Table of c-axis product of resistivity and mean free path and maximum zone-centre phonon frequency without LO shift for crystals that contain ruthenium

All values in the table below are results of calculations with r2SCAN in the unnamed code. They give the c-axis product of resistivity and mean free path and maximum zone-centre phonon frequency without LO shift of 9 crystals that contain ruthenium.

| crystal | c-axis product of resistivity and mean free path (×10⁻¹⁶ Ω m²) | max. phonon at Γ, no LO shift (cm⁻¹) |
|---|---|---|
| Ru2WMo (P4/mmm) | 5.842 | 215.6 |
| CuRuW2 (I4/mmm) | 13.542 | 235.0 |
| PtRu5 (R32) | 5.706 | 242.3 |
| Cu2RuMo (P4/mmm) | 28.471 | 254.2 |
| NbRuGe (P-6m2) | 6.305 | 268.2 |
| Ti2TaRu3 (P4/mmm) | 20.383 | 313.2 |
| AlRu (CsCl type) | 5.625 | 323.1 |
| Ta2AlRu (I4/mmm) | 8.383 | 348.5 |
| Al2RhRu (P4/mmm) | 11.841 | 353.2 |

- Of all crystals listed, Cu2RuMo has the largest c-axis product of resistivity and mean free path (28.471 ×10⁻¹⁶ Ω m²) and AlRu the smallest (5.625 ×10⁻¹⁶ Ω m²).
- Within this table, the c-axis product of resistivity and mean free path and the maximum zone-centre phonon frequency without LO shift show no clear relation.
- For PtRu5 and AlRu, nearly equal values of c-axis product of resistivity and mean free path (5.706 ×10⁻¹⁶ Ω m², 5.625 ×10⁻¹⁶ Ω m²) are accompanied by clearly different values of maximum zone-centre phonon frequency without LO shift (242.3 cm⁻¹, 323.1 cm⁻¹).